Here are 12 films with (100) faces. The columns show density of states near the Fermi level, net spin moment per atom and mean nearest-neighbour distance. These are calculated values. The method is PBE, and the program is VASP.

| crystal | crystal structure | film | DOS within 0.2 eV of the Fermi level (states/eV per atom) | net moment per atom (μB) | mean nearest-neighbour distance (Å) |
|---|---|---|---|---|---|
| FeCoNi(100) | Imm2 | 6.2 Å | 1.2 | 1.7 | 2.398 |
| FeNi(100) | C2/m | 12.3 Å | 1.0 | 1.7 | 2.456 |
| Fe2Ni2Pd(100) | – | 7 Å, Pd at the surface | 1.1 | 1.5 | 2.471 |
| CaMnSi(100) | P4/nmm | 3.9 Å | 0.9 | 1.1 | 2.558 |
| Ni3Pd(100) | Pmmn | 8.4 Å | 2.0 | 0.6 | 2.513 |
| MnCo2B3(100) | – | 8 Å, Mn at the surface | 0.5 | 0.5 | 1.930 |
| NbCr3C4(100) | C2/m | 14.4 Å | 0.7 | 0.5 | 1.972 |
| NaFeAs(100) | – | 8 Å, As at the surface | 0.5 | 0.4 | 2.518 |
| TaVO4(100) | Cmmm | 13.2 Å | 0.4 | 0.3 | 1.932 |
| ZrTiCoSi2(100) | I-4m2 | 7.6 Å | 0.7 | 0.2 | 2.467 |
| IrSnO4(100) | Cmmm | 13.3 Å | 0.5 | 0.1 | 2.000 |
| CaCo2As2(100) | I4/mmm | 6.0 Å | 0.8 | 0.0 | 2.412 |

The mean net spin moment per atom is 1.4 μB for the 4 crystals that contain nickel. It is 0.4 μB for the remaining ones. A larger net spin moment per atom mostly goes with a higher density of states near the Fermi level. The link is not strict. An exception is MnCo2B3(100) compared with CaCo2As2(100). Its net spin moment per atom is larger: 0.5 μB versus 0.0 μB. Its density of states near the Fermi level is lower: 0.5 states/eV per atom versus 0.8 states/eV per atom.